The table below lists the density of states near the Fermi level, work function and net spin moment per atom of 7 films that contain titanium, as calculated with PBE in VASP 6.6.1.

```
crystal         crystal structure                     film  DOS within 0.2 eV of the Fermi level (states/eV per atom)  work function (eV)  net moment per atom (μB)
Ti3Ni2Mo5(010)                  –  12 Å, Ni at the surface                                                        1.3                 4.2                      0.10
Ti2Ta3W5(010)                   –  12 Å, Ti at the surface                                                        1.2                 4.6                      0.03
TiMo2N3(101)                    –   8 Å, Ti at the surface                                                        0.5                 3.9                      0.06
Ti5Al9Ag6(100)                  –  10 Å, Ag at the surface                                                        0.8                 4.1                      0.10
YTiO3(100)                   Pnma                    8.6 Å                                                        0.3                 3.2                      0.20
ZrTiCu2(001)                    –  12 Å, Zr at the surface                                                        0.7                 4.0                      0.15
Ti3TeS2(10-10)                  –   8 Å, Te at the surface                                                        1.0                 4.0                      0.28
```

For most pairs of crystals in the table, the one whose work function is larger also has the higher density of states near the Fermi level. The tendency does not hold for Ti2Ta3W5(010) and Ti3Ni2Mo5(010). Here the crystal with the larger work function is Ti2Ta3W5(010) (4.6 eV against 4.2 eV), but the density of states near the Fermi level of Ti2Ta3W5(010) (1.2 states/eV per atom) is lower than that of Ti3Ni2Mo5(010) (1.3 states/eV per atom). Looking at the work function column, Ti2Ta3W5(010) stands at the top with 4.6 eV, whereas YTiO3(100), at 3.2 eV, has the smallest work function of the table.